### The net spin moment per atom and density of crystals that contain vanadium from calculation

Listed in the table are the net spin moment per atom and density of 14 crystals that contain vanadium, computed with r2SCAN using the unnamed code.

| crystal | structure | net moment per atom (μB) | density (g/cm³) |
|---|---|---|---|
| VWO4 | Pmn2_1 | 0.4 | 7.215 |
| ZrHfNbVO8 | I-4 | 0.2 | 6.943 |
| NbVIr2O8 | Immm | 0.1 | 8.414 |
| V2Zn5In | C222 | 0.6 | 7.242 |
| ZrTi2VN4 | C2/m | 0.2 | 6.014 |
| TiVO4 | P2_12_12_1 | 0.2 | 4.305 |
| Nb4VSe8 | P6_3/mmc | 0.1 | 6.484 |
| Ba2VMnO6 | Pmm2 | 0.4 | 6.170 |
| HfTiNbVO8 | Cm | 0.2 | 5.522 |
| ZrVN2 | Pmm2 | 0.3 | 6.711 |
| VWO5 | Amm2 | 0.1 | 5.980 |
| LiVMnO4 | Cmcm | 0.7 | 3.762 |
| NbVO4 | Pmma | 0.3 | 3.262 |
| Zr2VWO8 | Cmmm | 0.2 | 6.265 |

The density is highest for NbVIr2O8 (8.414 g/cm³) and lowest for NbVO4 (3.262 g/cm³). In this table the net spin moment per atom and the density show no clear relation to each other.